# Crystals of space group Cm that contain nitrogen: calculated formation energy and mean nearest-neighbour distance

I ran PBE calculations in VASP for 16 crystals of space group Cm that contain nitrogen and collected their formation energy and mean nearest-neighbour distance in the table below. Unlike the calculated columns, the mean atomic mass needs nothing beyond the formula.

```
crystal	formation energy (eV/atom)	mean nearest-neighbour distance (Å)	mean atomic mass (u)
In6PN5	0.121	2.22	65.83
Ga5SbAsPN2	-0.128	2.16	60.43
Ga4In2As5N	-0.154	2.36	74.76
B5AsP2N2	-0.223	1.73	21.89
Al3InAs3N	-0.273	2.30	54.32
Ga6PN5	-0.317	2.01	43.28
Sc2Ga3InN6	-0.537	2.04	41.50
ScAlGa4N6	-0.783	1.96	36.24
Ta5VN3	-0.907	2.11	110.86
Y2AlInN4	-0.937	2.18	46.96
Al4GaInN6	-0.958	1.92	31.38
NaLiSi4N6	-1.082	1.81	18.86
Al6PN5	-1.098	1.94	21.91
HfTa2Nb4N7	-1.108	2.18	72.15
Ba2Sn2N3F3	-1.196	2.28	61.11
HfTaNbN3	-1.298	2.21	82.39
```

- Ga4In2As5N has the largest mean nearest-neighbour distance in the table, at 2.36 Å, and B5AsP2N2 the smallest mean nearest-neighbour distance, at 1.73 Å.
- Mean nearest-neighbour distance and mean atomic mass broadly move together. Most crystals with a larger mean nearest-neighbour distance also have a higher mean atomic mass.
- One exception is Al3InAs3N: its mean nearest-neighbour distance is larger than that of Ta5VN3 (2.30 Å against 2.11 Å), yet its mean atomic mass is lower (54.32 u against 110.86 u).
- The series Al6PN5 1.94 Å, Ga6PN5 2.01 Å, In6PN5 2.22 Å changes one element down a group of the periodic table, and each step raises the mean nearest-neighbour distance.